The table below lists the product of resistivity and mean free path, volume per atom and c-axis Drude plasma energy of 9 crystals of space group R-3m, calculated with r2SCAN in the unnamed code.

```
crystal	resistivity × mean free path (×10⁻¹⁶ Ω m²)	volume per atom (Å³)	c-axis Drude plasma energy (eV)
YSi2	15.97	20.952	3.20
Hf2Al3Rh	13.36	16.646	4.57
ZrVC2	11.28	10.889	5.12
AgPt	8.76	16.018	5.53
ZrNbC2	10.90	12.077	5.92
AgRu	5.15	15.195	5.92
Pt	4.44	15.357	6.43
ZrTaC2	10.54	11.985	6.50
AlCu	7.98	13.321	7.32
```

As a rule, though with exceptions, a crystal whose product of resistivity and mean free path is larger has a lower c-axis Drude plasma energy. Among the crystals that break the pattern are ZrTaC2 and AgRu, where a larger product of resistivity and mean free path for ZrTaC2 (10.54 ×10⁻¹⁶ Ω m² against 5.15 ×10⁻¹⁶ Ω m²) goes with a higher c-axis Drude plasma energy (6.50 eV against 5.92 eV).